MACE 0.3.16 calculations with MACE-MPA-0+D3(BJ) provided the bulk modulus, maximum zone-centre phonon frequency without LO shift and density of the 21 crystals that contain antimony in the table.

<table>
<tr><th>crystal</th><th>structure</th><th>bulk modulus (GPa)</th><th>max. phonon at Γ, no LO shift (cm⁻¹)</th><th>density (g/cm³)</th></tr>
<tr><td>SbAsTe2Se</td><td>R3m</td><td>25.4</td><td>196.4</td><td>6.34</td></tr>
<tr><td>Bi3Sb5</td><td>R3m</td><td>30.2</td><td>133.1</td><td>8.06</td></tr>
<tr><td>Sb4Te3S3</td><td>P2/m</td><td>30.5</td><td>235.8</td><td>5.79</td></tr>
<tr><td>Bi2Sb2Te3Se3</td><td>Cm</td><td>31.1</td><td>178.5</td><td>7.07</td></tr>
<tr><td>ScSb3Te2Se4</td><td>R3m</td><td>31.5</td><td>253.6</td><td>5.98</td></tr>
<tr><td>Bi2Sb2Te3Se3</td><td>C2/m</td><td>32.5</td><td>183.4</td><td>7.06</td></tr>
<tr><td>BiSb3Te4Se2</td><td>Pm</td><td>33.8</td><td>178.6</td><td>6.77</td></tr>
<tr><td>BiSb3Te4Se2</td><td>Cm</td><td>33.8</td><td>178.7</td><td>6.77</td></tr>
<tr><td>InBi4SbTe9</td><td>Cm</td><td>36.7</td><td>158.5</td><td>7.47</td></tr>
<tr><td>Bi2Sb2Te3S3</td><td>Cm</td><td>37.4</td><td>230.8</td><td>6.57</td></tr>
<tr><td>LiSbSe2</td><td>Cm</td><td>38.8</td><td>201.3</td><td>5.23</td></tr>
<tr><td>Sb3AsTe4Se2</td><td>R3m</td><td>40.4</td><td>186.0</td><td>6.50</td></tr>
<tr><td>In5Sb2As2P</td><td>Imm2</td><td>51.1</td><td>315.0</td><td>5.48</td></tr>
<tr><td>AlTlSb2</td><td>P-4m2</td><td>51.5</td><td>285.6</td><td>6.05</td></tr>
<tr><td>In4SbAs2P</td><td>P3m1</td><td>55.6</td><td>316.4</td><td>5.38</td></tr>
<tr><td>Al2GaBSb4</td><td>Pm</td><td>67.8</td><td>442.4</td><td>4.96</td></tr>
<tr><td>Al3Ga2Sb2As3</td><td>Cm</td><td>67.9</td><td>344.2</td><td>4.58</td></tr>
<tr><td>Ga4SbAs2P</td><td>P3m1</td><td>69.5</td><td>361.6</td><td>5.10</td></tr>
<tr><td>Ga5SbAs2P2</td><td>R3m</td><td>72.3</td><td>367.6</td><td>4.97</td></tr>
<tr><td>B6Sb5N</td><td>P31m</td><td>114.8</td><td>643.0</td><td>6.06</td></tr>
<tr><td>TaAg3Sb2O9</td><td>P-3m1</td><td>168.9</td><td>857.5</td><td>7.85</td></tr>
</table>

A higher bulk modulus tends to accompany a higher maximum zone-centre phonon frequency without LO shift, though not in every case. InBi4SbTe9 departs from this tendency: its bulk modulus is higher than that of SbAsTe2Se (36.7 GPa against 25.4 GPa), yet its maximum zone-centre phonon frequency without LO shift is lower (158.5 cm⁻¹ against 196.4 cm⁻¹).

TaAg3Sb2O9 has the highest maximum zone-centre phonon frequency without LO shift in the table, 857.5 cm⁻¹. The lowest value, 133.1 cm⁻¹, belongs to Bi3Sb5. For the 10 crystals that contain tellurium, the maximum zone-centre phonon frequency without LO shift averages 198.0 cm⁻¹. The remaining crystals average 388.0 cm⁻¹.